# Table of mean nearest-neighbour distance, band gap and density for crystals of space group P2_1/m that contain oxygen

For 19 crystals of space group P2_1/m that contain oxygen, the table gives the mean nearest-neighbour distance, band gap and density, all calculated in VASP at the PBEsol level.

\begin{tabular}{lrrr}
\hline
crystal & mean nearest-neighbour distance (Å) & band gap (eV) & density (g/cm³) \\
\hline
LuYO3 & 2.1965 & 4.3 & 8.15 \\
CdPbO2 & 2.2105 & 0.9 & 7.71 \\
PbTeO3 & 2.0243 & 2.1 & 7.46 \\
PbTiO3 & 1.9172 & 3.0 & 6.63 \\
ZrGeO4 & 1.8418 & 3.7 & 5.54 \\
MgCuO2 & 1.9855 & 0.0 & 5.03 \\
MgSn2O3 & 2.0855 & 1.0 & 4.85 \\
Rb2AgPO4 & 1.9655 & 2.1 & 4.75 \\
MgSnO2 & 2.0347 & 1.7 & 4.57 \\
BaTiO3 & 1.9717 & 3.9 & 4.43 \\
NaMoO3F & 1.9174 & 3.2 & 3.79 \\
K2BiPCO7 & 1.7005 & 3.9 & 3.60 \\
Na2SnAsCO7 & 1.7078 & 0.0 & 3.47 \\
Li2SiSnCO7 & 1.6056 & 3.3 & 3.34 \\
K2SiSnCO7 & 1.7043 & 3.3 & 3.11 \\
RbSO2F & 1.8321 & 4.1 & 2.93 \\
TiVO4 & 1.7889 & 0.2 & 2.82 \\
NaAsH4O5 & 1.3078 & 3.9 & 2.67 \\
NaClO3 & 1.6891 & 5.1 & 2.54 \\
\hline
\end{tabular}

On the whole, a larger mean nearest-neighbour distance goes along with a higher density in this table. Not every pair fits. The mean nearest-neighbour distance of MgSnO2 is larger than that of PbTiO3 (2.0347 Å against 1.9172 Å), and still the density of MgSnO2 is lower (4.57 g/cm³ against 6.63 g/cm³). With a mean nearest-neighbour distance of 1.9172 Å for PbTiO3 and 1.9174 Å for NaMoO3F, the two are almost level, yet their values of density differ clearly, at 6.63 g/cm³ and 3.79 g/cm³.